### Table of work function, mean nearest-neighbour distance and surface energy for a set of films that contain ruthenium

The table below lists the work function, mean nearest-neighbour distance and surface energy of 8 films that contain ruthenium, as calculated with PBE in CP2K 2026.2.

\begin{tabular}{lrrrrr}
\hline
crystal & crystal structure & film & work function (eV) & mean nearest-neighbour distance (Å) & surface energy (J/m²) \\
\hline
RuO2(100) & rutile & 6.7 Å & 5.720 & 1.9309 & 1.41 \\
RuAs2(100) & Pnnm & 8.1 Å & 4.810 & 2.4285 & 1.92 \\
NiPtRu2(110) & P4mm & 5.7 Å & 4.994 & 2.5697 & 2.53 \\
AlRu(110) & CsCl type & 6.3 Å & 4.848 & 2.5837 & 2.23 \\
IrRu(11-20) & WC type & 8.1 Å & 4.793 & 2.5984 & 3.36 \\
LaPdRuSn2(100) & I-4m2 & 4.5 Å & 4.013 & 2.6457 & 0.83 \\
TiTaRu2(110) & P4/mmm & 6.6 Å & 4.676 & 2.6520 & 2.35 \\
Hf2NiRu(110) & Heusler & 9.1 Å & 4.082 & 2.6794 & 1.77 \\
\hline
\end{tabular}

- The largest work function in the table belongs to RuO2(100) (5.720 eV), the smallest to LaPdRuSn2(100) (4.013 eV).
- The table shows a tendency for the mean nearest-neighbour distance to decrease as the work function increases, though not without exceptions.
- The comparison of NiPtRu2(110) with RuAs2(100) runs against this tendency. Although the work function of NiPtRu2(110) is larger, at 4.994 eV compared with 4.810 eV, its mean nearest-neighbour distance of 2.5697 Å is larger than the 2.4285 Å of RuAs2(100).